## Density of states near the Fermi level and degree of spin polarisation near the Fermi level across a set of crystals that contain ruthenium

The table gives calculated values of the density of states near the Fermi level and degree of spin polarisation near the Fermi level for 9 crystals that contain ruthenium. The calculations were done in GPAW 26.7.0 with PBEsol. Before these calculations, the crystal structures were relaxed with PBE, which is another method. Unlike the other columns, the mean atomic mass was not calculated in the runs but simply worked out from the formula.

```
crystal	mean atomic mass (u)	DOS within 0.2 eV of the Fermi level (states/eV per atom)	degree of spin polarisation (%)
TiRuO4 (Cmmm)	35	0.6	35.72
Sr2ZrRuO6 (P4/mmm)	46	0.3	28.85
SrRuO3 (cubic perovskite)	47	0.6	8.81
CaRu2PbO6 (I-42m)	55	0.7	31.62
Sr2HfRuO6 (I4/m)	55	0.3	95.23
NbRuPb2O6 (P4/mmm)	70	0.3	32.88
Mn3Ru3Ge2 (Amm2)	77	0.9	8.04
Fe2PdRu (P4/mmm)	80	1.1	1.91
Co3Ag5Ru2 (P-6m2)	92	0.8	14.23
```

The highest degree of spin polarisation near the Fermi level is found for Sr2HfRuO6 and the lowest for Fe2PdRu, with values of 95.23 % and 1.91 %. When the crystals are compared, those with a higher degree of spin polarisation near the Fermi level usually show a lower density of states near the Fermi level, though there may be exceptions. An exception is TiRuO4: its degree of spin polarisation near the Fermi level is higher than that of Sr2ZrRuO6 (35.72 % against 28.85 %), yet its density of states near the Fermi level is higher (0.6 states/eV per atom against 0.3 states/eV per atom). The mean degree of spin polarisation near the Fermi level is 38.85 % for the 6 crystals that contain oxygen and 8.06 % for the others. Calculations like these do not show whether all of these crystals can actually be made, and some of them exist only on paper.